Computed defect formation energy, maximum shift of a host atom and outward shift of the neighbours for gallium vacancies

All entries are calculated values: the defect formation energy, maximum shift of a host atom and outward shift of the neighbours of 6 gallium vacancies, computed with LDA using CP2K.

| crystal | crystal structure | defect | defect formation energy (eV) | max. shift of a host atom (Å) | mean outward shift of neighbours (Å) |
|---|---|---|---|---|---|
| AlGaSbP | R3m | Ga vacancy, cell of 27 atoms | 1.73 | 0.426 | -0.34 |
| GaIn2Sb3 | P3m1 | Ga vacancy, cell of 23 atoms | 2.07 | 0.792 | -0.31 |
| Ga2AsP | P-4m2 | Ga vacancy (next to 4 P), cell of 31 atoms | 3.99 | 0.174 | -0.16 |
| GaP | zinc blende | Ga vacancy, cell of 31 atoms | 4.41 | 0.161 | -0.16 |
| GaInS2 | P-6m2 | Ga vacancy, cell of 31 atoms | 3.28 | 1.103 | 0.13 |
| Al3Ga3PN5 | P3m1 | Ga vacancy (site 1 of 3), cell of 35 atoms | 4.30 | 0.393 | 0.32 |

Among these crystals, the Ga vacancy in GaInS2 has the largest maximum shift of a host atom (1.103 Å) and the Ga vacancy in GaP the smallest maximum shift of a host atom (0.161 Å). Defect formation energy and maximum shift of a host atom are negatively correlated in this set: crystals whose defect formation energy is higher mostly have a smaller maximum shift of a host atom. The trend does not hold for the Ga vacancy in GaInS2 and the Ga vacancy in AlGaSbP. Although the defect formation energy of the Ga vacancy in GaInS2, 3.28 eV, is higher than that of the Ga vacancy in AlGaSbP, 1.73 eV, the maximum shift of a host atom of the Ga vacancy in GaInS2 (1.103 Å) is larger than that of the Ga vacancy in AlGaSbP (0.426 Å).